## Density of states near the Fermi level and formation energy across crystals that contain platinum

The rows hold 7 crystals that contain platinum. Their density of states near the Fermi level and formation energy are calculated values, obtained with LDA in VASP.

\begin{tabular}{lrrr}
\hline
crystal & structure & DOS within 0.2 eV of the Fermi level (states/eV per atom) & formation energy (eV/atom) \\
\hline
Ni6Pt & C2/m & 1.702 & 0.00 \\
PtSi & Pnma & 0.229 & -0.73 \\
NiPtGe2 & Pmc2\_1 & 0.271 & -0.45 \\
Co3PtSi4 & R3 & 0.428 & -0.64 \\
Nb4ZnPt & C2/m & 0.871 & -0.10 \\
Ta3AgPtW3 & Pmmm & 0.814 & 0.05 \\
SrHfPt2 & Amm2 & 0.513 & -0.73 \\
\hline
\end{tabular}

The density of states near the Fermi level ranges from 0.229 states/eV per atom for PtSi to 1.702 states/eV per atom for Ni6Pt. Where the density of states near the Fermi level is higher, the formation energy is mostly higher too. Compare SrHfPt2 with NiPtGe2. The density of states near the Fermi level is 0.513 states/eV per atom for SrHfPt2 and 0.271 states/eV per atom for NiPtGe2. The formation energy is -0.73 eV/atom and -0.45 eV/atom. So SrHfPt2 has the higher density of states near the Fermi level and yet the lower formation energy.